# Density of states near the Fermi level, mean nearest-neighbour distance and work function across films that contain niobium

So what we're looking at is density of states near the Fermi level, mean nearest-neighbour distance and work function for 9 films that contain niobium, all calculated with PBEsol in GPAW.

```
crystal        crystal structure                    film  DOS within 0.2 eV of the Fermi level (states/eV per atom)  mean nearest-neighbour distance (Å)  work function (eV)
Nb3Sn(111)                     –  7 Å, Sn at the surface                                                      1.301                               2.8641               4.652
NbAl3(100)                I4/mmm                   5.7 Å                                                      0.683                               2.6963               4.435
NbW(100)                    Cmmm                   8.0 Å                                                      0.998                               2.6682               3.989
NbW2(10-10)                P-3m1                   3.9 Å                                                      1.040                               2.4823               4.469
Nb2GeS(010)                 Imm2                   3.5 Å                                                      0.855                               2.4186               4.660
TaNbC2(010)                 C2/m                   6.3 Å                                                      0.423                               2.1195               4.180
TaNb2CN2(110)               I4mm                   6.6 Å                                                      0.584                               2.1178               3.369
Nb2CN(10-10)               P-3m1                   5.2 Å                                                      0.427                               2.1155               3.546
NbAlN2(11-20)               R-3m                   5.8 Å                                                      0.463                               1.9823               3.965
```

Among these crystals, Nb3Sn(111) has the highest density of states near the Fermi level, 1.301 states/eV per atom, while TaNbC2(010) has the lowest, 0.423 states/eV per atom. A crystal with a higher density of states near the Fermi level here usually also has a larger mean nearest-neighbour distance, though it isn't a strict rule. Not every crystal fits, though. NbW2(10-10) has a density of states near the Fermi level of 1.040 states/eV per atom against 0.683 states/eV per atom for NbAl3(100), but its mean nearest-neighbour distance, at 2.4823 Å, is smaller than the 2.6963 Å of NbAl3(100). Going by the trend, NbAlN2(11-20) has the higher density of states near the Fermi level, 0.463 states/eV per atom against 0.423 states/eV per atom for TaNbC2(010), so one would expect the usual ordering in mean nearest-neighbour distance. It does not hold here either, since 1.9823 Å for NbAlN2(11-20) is smaller than 2.1195 Å for TaNbC2(010). Take the 3 crystals that contain carbon. Their mean density of states near the Fermi level is 0.478 states/eV per atom. For the remaining crystals it's 0.890 states/eV per atom.